Table 1 gives calculated values of lattice parameter a and density for 17 crystals of space group Cm that contain arsenic. The calculations used SevenNet-l3i5+D3(BJ) and were run in SevenNet. The column of mean atomic masses is derived from the formulas, not from the calculations.

| crystal | mean atomic mass (u) | a (Å) | density (g/cm³) |
|---|---|---|---|
| Ga3B3AsN5 | 32.21 | 13.492 | 4.84 |
| AlGa2As3N6 | 39.60 | 12.540 | 4.95 |
| Al2GaBAs4 | 54.27 | 14.232 | 4.43 |
| AlGa3As2P2 | 55.99 | 13.011 | 4.36 |
| Al4SbAs3 | 56.81 | 13.671 | 3.84 |
| Al3InAs4 | 61.93 | 13.580 | 4.25 |
| AlIn2AsP2 | 65.58 | 13.680 | 4.42 |
| Al5Ga3Sb4As4 | 70.68 | 14.479 | 4.47 |
| Ga4SbAs4P | 73.13 | 13.307 | 5.13 |
| Ga3InAs4 | 77.96 | 15.161 | 5.33 |
| Ga4SbAs3 | 78.18 | 13.430 | 5.36 |
| Al5In3Sb4As4 | 79.13 | 14.710 | 4.67 |
| AlIn4As4P | 81.69 | 14.014 | 5.08 |
| Ga3InSbAs3 | 83.81 | 13.817 | 5.43 |
| In4SbAs3 | 100.73 | 14.323 | 5.59 |
| GaIn5Sb3As3 | 102.82 | 19.429 | 5.57 |
| BiSb2AsTe4S2 | 110.19 | 20.035 | 6.31 |

Crystals with a larger lattice parameter a tend to have a higher mean atomic mass. The trend does not hold for Al2GaBAs4 relative to Ga4SbAs3. The lattice parameter a is larger for Al2GaBAs4 (14.232 Å) than for Ga4SbAs3 (13.430 Å). The mean atomic mass of Al2GaBAs4 (54.27 u) is nonetheless lower than that of Ga4SbAs3 (78.18 u).